## Formation energy, effective electron mass and effective hole mass of crystals of space group R3m

The table below lists the formation energy, effective electron mass and effective hole mass of 7 crystals of space group R3m, calculated with PBE in GPAW. No calculation was needed for the mean atomic mass, which is given by the formula.

| crystal | formation energy (eV/atom) | mean atomic mass (u) | electron mass (mₑ) | hole mass (mₑ) |
|---|---|---|---|---|
| Si7Ge3 | 0.02 | 41 | 0.3 | 0.157 |
| CuAgIBr | −0.34 | 95 | 0.2 | 0.483 |
| MgPbSeS | −0.89 | 86 | 0.3 | 0.297 |
| Tl3AsSe3 | −0.31 | 132 | 0.4 | 0.458 |
| Hf4SeS7 | −1.54 | 85 | 0.3 | 0.503 |
| ZnPbS2 | −0.53 | 84 | 0.5 | 0.648 |
| Mg2HfTiO6 | −2.70 | 37 | 0.4 | 1.660 |

Of all entries, Mg2HfTiO6 has the largest effective hole mass (1.660 mₑ), while Si7Ge3 has the smallest (0.157 mₑ). In most cases, the crystal with the larger effective hole mass has the lower formation energy. Against the tendency, the formation energy of CuAgIBr is higher than that of MgPbSeS (−0.34 eV/atom against −0.89 eV/atom), even though CuAgIBr has the larger effective hole mass (0.483 mₑ against 0.297 mₑ).